## Table of effective hole mass and minimum direct gap for crystals of four elements

For 13 crystals of four elements, the effective hole mass and minimum direct gap given below were calculated with PBEsol using CP2K 2026.2. The geometries used here come from an earlier relaxation with LDA.

| crystal | hole mass (mₑ) | minimum direct gap (eV) |
|---|---|---|
| Ga2Cu2Se3S (C2) | 0.1 | 0.30 |
| ScVPb2O6 (Amm2) | 0.5 | 1.96 |
| KTlH4N2 (Pm) | 0.5 | 1.41 |
| VInPb2O6 (Amm2) | 0.5 | 2.32 |
| Al4InBN6 (P3m1) | 0.7 | 1.46 |
| Ba2TiSnO6 (P4/mmm) | 1.0 | 2.99 |
| Sc2AlGaO6 (P-6m2) | 1.1 | 3.49 |
| Ba2HfTiO6 (P4/mmm) | 1.1 | 2.44 |
| ZrSiGe2O6 (P4/mmm) | 1.4 | 1.19 |
| ZrTiGe2O6 (P4/mmm) | 1.5 | 1.46 |
| ZrHfGe2O6 (P4/mmm) | 1.6 | 1.51 |
| ScZnInO4 (R3m) | 1.8 | 1.82 |
| BaSr2Zn3O6 (C2) | 2.2 | 2.28 |

Of all entries, the largest effective hole mass belongs to BaSr2Zn3O6 (2.2 mₑ) and the smallest effective hole mass to Ga2Cu2Se3S (0.1 mₑ). Knowing the effective hole mass of one of these crystals gives little indication of its minimum direct gap. Of the entries, 10 contain oxygen. Their effective hole mass averages 1.3 mₑ, against 0.4 mₑ for the others.